**Computed lattice parameter c, density and volume per atom for crystals of the WC type**

Using CHGNet 0.3.0 in the chgnet package, we calculated the lattice parameter c, density and volume per atom of 10 crystals of the WC type, and the results are collected in the table below. The mean atomic mass needs no calculation of this kind, as it follows from the formula alone.

| crystal | mean atomic mass (u) | c (Å) | density (g/cm³) | volume per atom (Å³) |
|---|---|---|---|---|
| LiMg | 15.62 | 4.942 | 1.226 | 21.169 |
| WP | 107.41 | 3.242 | 12.344 | 14.448 |
| LiIr | 99.58 | 4.421 | 12.140 | 13.621 |
| CoPd | 82.68 | 4.252 | 10.222 | 13.431 |
| LiRh | 54.92 | 4.255 | 6.801 | 13.410 |
| CoCu | 61.24 | 4.179 | 8.925 | 11.394 |
| NiCu | 61.12 | 4.087 | 9.066 | 11.194 |
| NbN | 53.46 | 2.893 | 7.986 | 11.115 |
| TaN | 97.48 | 2.922 | 14.829 | 10.915 |
| VN | 32.47 | 2.634 | 6.260 | 8.614 |

A larger lattice parameter c tends to go with a larger volume per atom in this table. The trend is not without exceptions. The lattice parameter c of LiRh is larger than that of WP, 4.255 Å compared with 3.242 Å, but the volume per atom of LiRh is smaller: 13.410 Å³ against 14.448 Å³. If the table is split in two, the 3 crystals that contain nitrogen average 2.816 Å in lattice parameter c, while the remaining ones average 4.197 Å.